Calculated surface energy and mean nearest-neighbour distance of films with (010) faces

The calculations cover 9 films with (010) faces. They were run with SevenNet-l3i5 in SevenNet. The table collects the resulting surface energy and mean nearest-neighbour distance.

\begin{tabular}{lrrrr}
\hline
crystal & crystal structure & film & surface energy (J/m²) & mean nearest-neighbour distance (Å) \\
\hline
TiSi(010) & Cmmm & 10.5 Å & 1.239 & 2.637 \\
Al6Ni5Cu(010) & Cmmm & 18.3 Å & 1.526 & 2.480 \\
Ni2SiGe(010) & P2\_1/m & 10.1 Å & 1.409 & 2.296 \\
WP2(010) & Cmc2\_1 & 16.8 Å & 0.791 & 2.278 \\
YScInN3(010) & Imm2 & 9.4 Å & 0.795 & 2.278 \\
FeCo(010) & Cmmm & 4.0 Å & 2.361 & 2.269 \\
Hf2TiC3(010) & Immm & 4.5 Å & 1.736 & 2.183 \\
ZrO2(010) & P2\_1/c & 5.2 Å & 1.973 & 2.004 \\
SiGeO4(010) & Pc & 5.1 Å & 0.614 & 1.658 \\
\hline
\end{tabular}

In this table, knowing the mean nearest-neighbour distance of a crystal tells us little about its surface energy.